Calculations with vdW-DF-cx, carried out in SIESTA 5.4.2, provided the change in volume per atom and distance to the site's neighbours of the 10 point defects in crystals that contain indium given in the table.

| crystal | crystal structure | defect | change in volume (%) | mean distance to neighbours (Å) |
|---|---|---|---|---|
| In4Sb2AsP | R3m | 25% Si, −0.5% biaxial strain in the (0001) plane | −4.42 | 2.60 |
| InSe | P-6m2 | 6.25% Re | −1.38 | 2.47 |
| Al3InSb4 | P-43m | 6.25% Ge | −1.30 | 2.54 |
| GaInS2 | P-6m2 | 12.5% Cd | −1.18 | 2.58 |
| InCuAgPt | Pmmm | 12.5% Zn | 0.17 | 2.84 |
| La2In8Co | P4/mmm | 6.25% Pb | 0.71 | 3.35 |
| LiInO | P4/mmm | F-doped, cell of 24 atoms | 1.38 | 2.28 |
| In2SbP | Pmm2 | 25% Te | 2.10 | 2.93 |
| Zn3AlInO6 | R3m | 4.17% Cl | 3.05 | 2.36 |
| In2SeS | R3m | I-doped, cell of 28 atoms | 3.73 | 3.01 |

With 3.35 Å, La2In8Co with 6.25% Pb has the largest distance to the site's neighbours of all crystals in the table, whereas the distance to the site's neighbours of F-doped LiInO is smallest, at 2.28 Å. For the crystals in the table, the change in volume per atom gives no clear indication of the distance to the site's neighbours.